For 9 crystals of space group Pmm2, the table gives the volume per atom, density of states near the Fermi level and Fermi velocity as calculated with RPBE using SIESTA. Unlike the other columns, the mean atomic mass follows directly from the formula.

| crystal | volume per atom (Å³) | DOS within 0.2 eV of the Fermi level (states/eV per atom) | mean atomic mass (u) | mean Fermi velocity (×10⁵ m/s) |
|---|---|---|---|---|
| InAlSb2 | 27.2 | 0.43 | 96 | 9.525 |
| TiVCu2 | 14.0 | 0.85 | 56 | 3.084 |
| TiNbCu2 | 15.4 | 0.76 | 67 | 3.668 |
| AlWN2 | 9.9 | 0.24 | 60 | 5.233 |
| NbMoN2 | 10.7 | 0.42 | 54 | 4.268 |
| TiCu2W | 14.7 | 0.82 | 90 | 3.710 |
| TiTaCu2 | 15.4 | 0.73 | 89 | 3.466 |
| CrMoN2 | 9.4 | 0.68 | 44 | 3.174 |
| AlInSbN | 22.0 | 0.32 | 69 | 7.111 |

Crystals with a higher Fermi velocity tend to have a lower density of states near the Fermi level, though not in every case. Compared with CrMoN2, TiCu2W has the higher Fermi velocity (3.710 ×10⁵ m/s against 3.174 ×10⁵ m/s) and still the higher density of states near the Fermi level (0.82 states/eV per atom against 0.68 states/eV per atom). The tendency also fails for InAlSb2 compared with AlWN2. Although InAlSb2 has a higher Fermi velocity, 9.525 ×10⁵ m/s against 5.233 ×10⁵ m/s, its density of states near the Fermi level is higher: 0.43 states/eV per atom against 0.24 states/eV per atom. For the 3 crystals that contain aluminium, the mean density of states near the Fermi level comes to 0.33 states/eV per atom. For the others it comes to 0.71 states/eV per atom. The density of states near the Fermi level decreases steadily along TiVCu2 0.85 states/eV per atom, TiNbCu2 0.76 states/eV per atom, TiTaCu2 0.73 states/eV per atom, where only one element changes down its group. Of the crystals listed, TiVCu2 has the highest density of states near the Fermi level, at 0.85 states/eV per atom, and AlWN2 the lowest, at 0.24 states/eV per atom.

Calculations with RPBE usually overestimate volumes slightly, so the densities come out slightly too low.